Calculated values of volume per atom and maximum atomic spin moment across crystals that contain manganese

This table summarises the volume per atom and maximum atomic spin moment of 11 crystals that contain manganese. Each value comes from a PBE calculation run in Quantum ESPRESSO.

```
crystal             structure  volume per atom (Å³)  max. spin moment of an atom (μB)
MgMnO3       cubic perovskite                10.181                             2.317
MnCo                   P4/mmm                10.541                             1.045
MnO2                 I4_1/amd                10.580                             2.487
Mn2O3                    Ia-3                10.697                             3.318
MnFeNi6                P4/mmm                11.249                             3.348
MnAlNi6                P4/mmm                11.350                             3.220
Mn2Ni6Pd3Pt              Pmm2                12.948                             3.640
MnGa                CsCl type                14.203                             3.082
Mn2Sb                  P4/nmm                16.645                             3.305
MnPtSe2                 P-3m1                18.700                             3.721
MnCd2NiS4                P3m1                22.510                             4.070
```

In terms of volume per atom, the extremes are MnCd2NiS4 (22.510 Å³) and MgMnO3 (10.181 Å³). Crystals with a larger maximum atomic spin moment generally have a larger volume per atom as well, although the trend is not without exceptions. The tendency does not hold for Mn2O3 and MnGa. The maximum atomic spin moment is 3.318 μB for Mn2O3 and 3.082 μB for MnGa, while the volume per atom is 10.697 Å³ and 14.203 Å³ respectively, so the volume per atom of Mn2O3 is smaller.